Band gap on the k-point mesh, maximum atomic spin moment and lattice parameter a for a set of crystals of space group Im-3m that contain fluorine

Calculations with PBE+U, carried out in VASP 6.6.1, yielded the band gap on the k-point mesh, maximum atomic spin moment and lattice parameter a of the 11 crystals of space group Im-3m that contain fluorine shown in the table. Zero stands for any gap under 0.1 eV. The column of mean atomic mass is taken from the formulae and does not depend on the calculations.

```
crystal      gap on the k-point mesh (eV)  mean atomic mass (u)  max. spin moment of an atom (μB)  a (Å)
Ni3AsF12                              0.0                 29.94                               1.7   7.73
Ni3BiF12                              0.0                 38.31                               1.7   7.99
K4NiCu3F12                            0.0                 31.68                               1.8   8.16
Cs4Co3NiF12                           3.3                 49.76                               2.8   8.54
Cr3AsF12                              2.1                 28.68                               2.9   7.88
Cr3BiF12                              2.7                 37.06                               2.9   8.14
Cr3SbF12                              1.5                 31.61                               2.9   8.04
Cs4Fe3NiF12                           3.5                 49.29                               3.8   8.62
Mn3IrF12                              0.0                 36.56                               4.3   8.00
Mn3AsF12                              0.0                 29.23                               4.5   8.03
K4Mn3ZnF12                            2.9                 30.73                               4.7   8.46
```

Along the series Cr3AsF12 2.1 eV, Cr3SbF12 1.5 eV, Cr3BiF12 2.7 eV, where only one element changes down a group, the band gap on the k-point mesh rises at some steps and falls at others. A larger band gap on the k-point mesh is in general accompanied by a larger lattice parameter a. One departure is seen for Cr3AsF12, whose band gap on the k-point mesh of 2.1 eV is larger than the 0.0 eV of K4NiCu3F12, while its lattice parameter a of 7.88 Å is smaller than the 8.16 Å of K4NiCu3F12.